### Germanium vacancies: density of states near the Fermi level, outward shift of the neighbours and defect formation energy

The following table collects density of states near the Fermi level, outward shift of the neighbours and defect formation energy for 19 germanium vacancies. These are calculated values, obtained with r2SCAN using the unnamed code.

```
crystal	crystal structure	defect	DOS within 0.4 eV of the Fermi level (states/eV per atom)	mean outward shift of neighbours (Å)	defect formation energy (eV)
Ti5Ge3	P6_3/mcm	Ge vacancy, cell of 31 atoms	0.790	-0.02	4.139
Ti3Co3SiGe2	P-6	Ge vacancy (next to 6 Co and 3 Ti), cell of 26 atoms	0.723	-0.22	2.733
Ti6SiGe2	P-62m	Ge vacancy, cell of 53 atoms	0.710	-0.03	3.852
Hf3Ge2	P4/mbm	Ge vacancy, cell of 39 atoms	0.632	-0.01	3.436
W5Ge3	P6_3/mcm	Ge vacancy, cell of 31 atoms	0.607	-0.12	0.828
Sc5Ta5Ge6	Pm	Ge vacancy (site 1 of 6), cell of 31 atoms	0.603	0.00	3.586
Ti8Si5Ge3	P2/m	Ge vacancy (site 1 of 2), cell of 31 atoms	0.586	-0.03	1.829
W2MoSi4Ge2	Fmm2	Ge vacancy, cell of 26 atoms	0.360	-0.04	1.654
TiNbGe4	F222	Ge vacancy (14-fold site), cell of 35 atoms	0.344	-0.06	1.069
WGe2	I4/mmm	Ge vacancy, cell of 47 atoms	0.281	-0.07	1.103
SiGe2Pb	P3m1	Ge vacancy (next to 1 Pb and 3 Si), cell of 31 atoms	0.268	-0.51	0.889
GePb3C2	P3m1	Ge vacancy, cell of 23 atoms	0.237	-0.34	-1.178
Si3Ge7C4	R3m	Ge vacancy (site 3 of 7), cell of 41 atoms	0.197	0.37	2.234
SiGe5Sn6	Cm	Ge vacancy (site 4 of 5), cell of 23 atoms	0.182	-0.12	2.540
Ge3Sn	P3m1	Ge vacancy (next to 4 Ge), cell of 35 atoms	0.169	-0.59	1.426
Si5Ge3SnC3	Cm	Ge vacancy (site 2 of 3), cell of 23 atoms	0.160	-0.56	0.607
Si3GeC2	Cmc2_1	Ge vacancy, cell of 23 atoms	0.142	-0.19	1.559
SiGe2C	P3m1	Ge vacancy (next to 3 Ge and 1 Si), cell of 31 atoms	0.136	-0.41	-0.409
Ge11Pb	P3m1	Ge vacancy (site 5 of 11), cell of 47 atoms	0.135	-0.17	2.426
```

Of all the crystals listed, the Ge vacancy in Si3Ge7C4 has the largest outward shift of the neighbours, at 0.37 Å. The smallest outward shift of the neighbours belongs to the Ge vacancy in Ge3Sn, at -0.59 Å. If we compare the defect formation energy with the outward shift of the neighbours, we see a general tendency for a higher defect formation energy to come with a larger outward shift of the neighbours.

We should not read too much into this tendency. For the Ge vacancy in Ti3Co3SiGe2 the defect formation energy is 2.733 eV and for the Ge vacancy in TiNbGe4 it is 1.069 eV, so the Ge vacancy in Ti3Co3SiGe2 has the higher defect formation energy. Its outward shift of the neighbours, however, is smaller, at -0.22 Å against -0.06 Å. On average, the outward shift of the neighbours is -0.42 Å for the 3 crystals that contain tin and -0.12 Å for the rest.